Calculated distance to the site's neighbours and change in volume per atom of lead-doped crystals that contain platinum

The table below lists the distance to the site's neighbours and change in volume per atom of 14 lead-doped crystals that contain platinum, calculated with PET-OMat-S in UPET.

```
crystal,crystal structure,defect,mean distance to neighbours (Å),change in volume (%)
PtBi,NiAs type,"Pb-doped, cell of 32 atoms",2.901,-0.077
Fe3Pt,Cu3Au type,"Pb-doped, cell of 32 atoms",2.715,1.277
MnPt3,Cu3Au type,"Pb-doped, cell of 32 atoms",2.873,2.171
ZrPtSn,half-Heusler,"Pb-doped, cell of 48 atoms",2.829,0.251
PdPtGe,Amm2,"Pb-doped, cell of 27 atoms",2.744,3.114
MnPtSb,half-Heusler,"Pb-doped, cell of 24 atoms",2.766,0.442
AlPt3,I4/mcm,"Pb-doped, cell of 32 atoms",2.883,2.044
Fe6PdPt,P4/mmm,"Pb-doped, cell of 32 atoms",2.724,1.635
Al3CuPt,P-3m1,"Pb-doped, cell of 30 atoms",2.934,2.844
BaPtSb,P-6m2,"Pb-doped, cell of 24 atoms",2.757,0.854
Al4CuPt,I422,"Pb-doped, cell of 24 atoms",3.161,3.037
Ni2Pt2SiGe3,Pm,"Pb-doped, cell of 32 atoms",2.859,3.739
Al2Pt,antifluorite,"Pb-doped, cell of 24 atoms",2.724,2.528
GaPt5P,P4/mmm,"Pb-doped, cell of 28 atoms",2.909,2.272
```

Of all entries, Pb-doped Al4CuPt has the largest distance to the site's neighbours (3.161 Å) and Pb-doped Fe3Pt the smallest (2.715 Å). In this set of crystals, the distance to the site's neighbours does not follow the change in volume per atom in any clear way.